### Calculated values of shear modulus and volume per atom, crystals that contain niobium

For 9 crystals that contain niobium, the shear modulus and volume per atom were calculated with PET-OMat-S in UPET. The results are given below. Mean atomic masses are taken from the chemical formulas, not from the calculations.

| crystal | shear modulus (GPa) | mean atomic mass (u) | volume per atom (Å³) |
|---|---|---|---|
| NbMo5N6 (P-3m1) | 206.90 | 54.7 | 10.219 |
| Hf2Nb2PC2N (I4/mmm) | 128.88 | 76.5 | 13.186 |
| NbSi2 (P6_422) | 122.78 | 49.7 | 14.806 |
| Nb6CN5 (P2/m) | 102.68 | 53.3 | 11.167 |
| Nb2C (CdI2 type) | 83.26 | 65.9 | 14.305 |
| NbMo2 (P-3m1) | 82.12 | 94.9 | 16.525 |
| HfTa2Nb2N5 (R3m) | 77.97 | 79.6 | 11.091 |
| Ta3Nb3Co2S12 (P321) | 63.64 | 66.2 | 16.992 |
| Nb5W2 (I4/mmm) | 28.75 | 118.9 | 17.598 |

Ranked by shear modulus, the crystals largely fall in the reverse order in volume per atom, but the match is not exact. One exception is NbSi2 compared with HfTa2Nb2N5. Its shear modulus of 122.78 GPa exceeds the 77.97 GPa of HfTa2Nb2N5, while its volume per atom of 14.806 Å³ is larger than the 11.091 Å³ of HfTa2Nb2N5.